Distance to the site's neighbours and change in volume per atom across point defects in crystals that contain magnesium

The distance to the site's neighbours and change in volume per atom in this table come from PBEsol calculations in VASP and cover 9 point defects in crystals that contain magnesium.

\begin{tabular}{lrrrr}
\hline
crystal & crystal structure & defect & mean distance to neighbours (Å) & change in volume (\%) \\
\hline
Mg3FeS8 & R-3 & 12.5\% N & 1.6884 & -6.57 \\
Mg4TeO7 & F-43m & Al-doped, cell of 24 atoms & 1.7814 & 0.45 \\
MgGeN2 & P3m1 & 25\% Ga, +1.6\% biaxial strain in the (0001) plane & 1.8574 & 0.58 \\
Mg4ZnO5 & C2/m & Al-doped, cell of 30 atoms & 1.9762 & 1.40 \\
MgAg2SnS4 & I-4 & Ga-doped, cell of 32 atoms & 2.2816 & -1.73 \\
MgNi3C & Pm-3m & 25\% Li & 2.5968 & -1.34 \\
MgTe & wurtzite & 12.5\% Li & 2.7283 & -1.44 \\
MgPd5P & P4/mmm & Cd-doped, cell of 28 atoms & 2.8122 & 0.68 \\
Mg14SiSb & P-6m2 & 7.14\% Li & 3.1321 & -1.24 \\
\hline
\end{tabular}

In this set, change in volume per atom and distance to the site's neighbours do not seem to be related in any clear way. The largest distance to the site's neighbours in the table belongs to Mg14SiSb with 7.14% Li (3.1321 Å), the smallest to Mg3FeS8 with 12.5% N (1.6884 Å).